Below are minimum direct gaps of 11 crystals that contain gallium. None of the values is measured. They were computed in VASP with r2SCAN+D4. Structure relaxation used a different method: r2SCAN+D3(BJ). Mean atomic mass comes from the chemical formula, not from the calculations.

| crystal | minimum direct gap (eV) | mean atomic mass (u) |
|---|---|---|
| Ga8Se7S (Pm) | 1.46 | 71.42 |
| Ga2TeSe (R3m) | 0.85 | 86.50 |
| GaSb3Te2SeS3 (Cm) | 0.64 | 86.54 |
| Ga4In4Se7S (P3m1) | 0.96 | 82.69 |
| Ga4Tl4Se7S (P3m1) | 0.40 | 105.08 |
| GaSe (P6_3mc) | 1.43 | 74.35 |
| GaSe (P-6m2) | 1.44 | 74.35 |
| Ga4TeSe3 (P3m1) | 1.02 | 80.43 |
| Ga2TeSe (P3m1) | 0.77 | 86.50 |
| AlGa2BAs4 (Pmm2) | 1.25 | 59.62 |
| MgGa2SiO6 (P-6m2) | 1.49 | 28.78 |

The minimum direct gap spans from 0.40 eV for Ga4Tl4Se7S to 1.49 eV for MgGa2SiO6. The trend is negative. A higher mean atomic mass usually comes with a smaller minimum direct gap. The trend fails for GaSe (P-6m2) and AlGa2BAs4. By mean atomic mass, GaSe (P-6m2) is ahead: 74.35 u against 59.62 u. By minimum direct gap, the result is larger for GaSe (P-6m2): 1.44 eV against 1.25 eV.